For 10 crystals of two elements, the density, mean nearest-neighbour distance and Fermi velocity given below were calculated at the PBE+D4 level using CP2K. The mean atomic mass column follows from the formulas and is not an outcome of the calculations.

| crystal | structure | density (g/cm³) | mean nearest-neighbour distance (Å) | mean atomic mass (u) | mean Fermi velocity (×10⁵ m/s) |
|---|---|---|---|---|---|
| LaH2 | fluorite | 5.393 | 2.42 | 47 | 5.562 |
| ZnCu | R-3m | 8.460 | 2.59 | 64 | 11.521 |
| GaS | rock salt | 4.815 | 2.60 | 51 | 8.856 |
| LiAl | Fd-3m | 1.810 | 2.72 | 17 | 5.494 |
| ZnAu | R-3m | 13.756 | 2.74 | 131 | 10.856 |
| CdAu | CsCl type | 13.792 | 2.89 | 155 | 15.430 |
| LaS | rock salt | 5.704 | 2.92 | 85 | 8.380 |
| LaSb | rock salt | 6.348 | 3.24 | 130 | 6.081 |
| NaTl | Fd-3m | 6.874 | 3.29 | 114 | 6.890 |
| BaHg | CsCl type | 7.881 | 3.59 | 169 | 6.711 |

In terms of Fermi velocity, CdAu (15.430 ×10⁵ m/s) and LiAl (5.494 ×10⁵ m/s) mark the two ends of the range. As a rule, though not without exception, the crystals with a higher density also show a higher Fermi velocity. The tendency does not hold for LaSb compared with GaS. Although the density of LaSb is higher, 6.348 g/cm³ as opposed to 4.815 g/cm³, its Fermi velocity of 6.081 ×10⁵ m/s is lower than the 8.856 ×10⁵ m/s of GaS. BaHg and LaS also do not follow the trend. The density is higher for BaHg (7.881 g/cm³) than for LaS (5.704 g/cm³), while the Fermi velocity of BaHg (6.711 ×10⁵ m/s) is lower than that of LaS (8.380 ×10⁵ m/s). A close agreement in density between ZnAu (13.756 g/cm³) and CdAu (13.792 g/cm³) is not reflected in their Fermi velocity, which is 10.856 ×10⁵ m/s for ZnAu and 15.430 ×10⁵ m/s for CdAu.